# The mean nearest-neighbour distance and formation energy of crystals of space group Pmc2_1

The table below lists the mean nearest-neighbour distance and formation energy of 9 crystals of space group Pmc2_1, all of which were calculated with PBE in VASP 6.6.1.

```
crystal	mean nearest-neighbour distance (Å)	formation energy (eV/atom)
PdPtGe2	2.5139	-0.4622
Ti2NiPdSi2	2.4363	-0.8373
HfNbCo2Si2	2.4251	-0.8005
MgZn3O4	1.9940	-1.7479
TaNbCu2S6	2.2920	-0.7596
ZrGeO4	1.9508	-2.3713
GaAlP2	2.3795	-0.5175
NiPtGe2	2.4259	-0.3892
AuPTeI	2.6522	-0.0125
```

The mean nearest-neighbour distance and the formation energy appear to be linked, since a larger mean nearest-neighbour distance generally comes with a higher formation energy in this set. Not all crystals fit this pattern, as the case of Ti2NiPdSi2 and GaAlP2 shows: the mean nearest-neighbour distance of Ti2NiPdSi2 is larger (2.4363 Å against 2.3795 Å), while its formation energy is lower (−0.8373 eV/atom against −0.5175 eV/atom). Of all the crystals in the table, AuPTeI has the highest formation energy at −0.0125 eV/atom, while ZrGeO4 has the lowest formation energy at −2.3713 eV/atom.